The table below lists the substitution energy, change in volume per atom and maximum gap near the Fermi level of 12 point defects in crystals that contain germanium, as calculated with LDA in GPAW.

| crystal | crystal structure | defect | substitution energy (eV) | change in volume (%) | max. gap near the Fermi level (eV) |
|---|---|---|---|---|---|
| Si4Ge5Sn | I-4 | Al-doped, cell of 30 atoms | 0.36 | 0.7 | 0.4 |
| Si5GeN8 | Pm | O-doped, cell of 42 atoms | 0.82 | 0.7 | 3.9 |
| GeC7 | P-43m | Ca-doped, cell of 64 atoms | 8.28 | 1.1 | 1.1 |
| Si3Ge | P3m1 | Mg-doped, cell of 36 atoms | 1.74 | 1.3 | 0.2 |
| Ge3N4 | P31c | O-doped, cell of 28 atoms | -0.57 | 2.0 | 1.9 |
| Ge5SnN8 | R-3m | C-doped, cell of 28 atoms | 3.36 | 0.9 | 1.0 |
| SiGe | P3m1 | Ga-doped, cell of 36 atoms | 0.35 | 0.4 | 0.3 |
| Si9Ge3N16 | P1 | O-doped, cell of 28 atoms | 0.79 | 1.3 | 3.2 |
| Si7Ge | R3m | Sb-doped, cell of 32 atoms | 0.87 | 1.0 | 0.3 |
| SrLi2GeS4 | I-42m | Bi-doped, +0.8% biaxial strain in the (001) plane, cell of 32 atoms | 2.20 | 2.0 | 1.0 |
| Si2Ge | P3m1 | Al-doped, cell of 24 atoms | 0.81 | 1.1 | 0.3 |
| Si9Ge | R3m | Al-doped, cell of 40 atoms | 0.93 | 0.6 | 0.3 |

At the upper end of the range, Ca-doped GeC7 reaches a substitution energy of 8.28 eV. At the lower end stands O-doped Ge3N4, with -0.57 eV. For these crystals, substitution energy and change in volume per atom appear to vary independently of each other. Averaged over the 8 crystals that contain silicon, the substitution energy is 0.83 eV. For the remaining crystals the mean is 3.32 eV. All defects considered are neutral. Their energies are given for atoms exchanged with the pure elements.